For 6 crystals of space group R-3m, the effective electron mass and band gap were calculated with revTPSS in VASP, and the results are collected in the table. The crystal structures had been relaxed with PBEsol before these calculations.

| crystal | electron mass (mₑ) | band gap (eV) |
|---|---|---|
| CsPd2O3 | 3.94 | 0.60 |
| CuPb2BrO2 | 0.60 | 1.66 |
| CsNaH2 | 0.52 | 2.54 |
| CsRbH2 | 0.49 | 2.92 |
| LiYSe2 | 0.40 | 1.49 |
| LiInSe2 | 0.36 | 0.98 |

Of the crystals in the table, CsPd2O3 has the largest effective electron mass at 3.94 mₑ, and LiInSe2 has the smallest, at 0.36 mₑ. No consistent pattern links the effective electron mass to the band gap in these data. Grouping the table shows a mean effective electron mass of 1.65 mₑ among the 3 crystals that contain caesium and of 0.45 mₑ among the remainder.